Here are 7 point defects in crystals that contain silicon. For each I give the maximum gap near the Fermi level and change in volume per atom as I calculated them at the rev-vdW-DF2 level with VASP.

```
crystal  crystal structure                                           defect  max. gap near the Fermi level (eV)  change in volume (%)
SiC                 P6_3mc                                          6.25% B                               2.106                -2.016
SiSn2S4             P2_1/c                       Au-doped, cell of 28 atoms                               1.036                 0.039
GeSiC2               P-6m2                       Ga-doped, cell of 36 atoms                               1.288                 0.381
SiH                  P-3m1                       Sb-doped, cell of 36 atoms                               1.499                 2.801
Si4Ge3                  Cm                                          12.5% P                               0.247                -0.445
SiSe2                 Ibam  12.5% Al, +1% biaxial strain in the (100) plane                               1.459                -1.914
CrSiTe3                R-3                       Ge-doped, cell of 30 atoms                               0.302                 0.199
```

There is no pattern I can make out linking change in volume per atom to maximum gap near the Fermi level for these crystals. I get the largest maximum gap near the Fermi level for SiC with 6.25% B (2.106 eV) and the smallest maximum gap near the Fermi level for Si4Ge3 with 12.5% P (0.247 eV).